This table collects calculated minimum direct gap and effective hole mass for 11 crystals that contain nitrogen, obtained with PBE in SIESTA 5.4.2. The crystal structures were relaxed beforehand with a different method, PBEsol.

\begin{tabular}{lrrr}
\hline
crystal & structure & minimum direct gap (eV) & hole mass (mₑ) \\
\hline
YSc4InN6 & C2/m & 1.49 & 0.5 \\
Al3GaIn2N6 & Cm & 1.85 & 0.6 \\
Al5In3N8 & Cm & 1.81 & 0.6 \\
AlGa2BN4 & P-42m & 3.02 & 0.6 \\
ScAlInN3 & P3m1 & 2.28 & 0.7 \\
ScAl4Ga3N8 & Pm & 3.16 & 0.9 \\
Mg2SiSnN4 & I-4 & 2.61 & 1.1 \\
ZrSi5N8 & Pm & 2.73 & 1.2 \\
RbTiCuN2 & P-4m2 & 1.26 & 1.4 \\
Zr3Si3N8 & R3 & 2.45 & 1.5 \\
Y2GaBN4 & P3m1 & 1.25 & 1.8 \\
\hline
\end{tabular}

The minimum direct gap does not follow the effective hole mass in any clear way here. Of all entries, Y2GaBN4 has the largest effective hole mass, 1.8 mₑ, and YSc4InN6 the smallest, 0.5 mₑ. Averaged over the 4 crystals that contain indium, the effective hole mass is 0.6 mₑ, compared with 1.2 mₑ for the rest.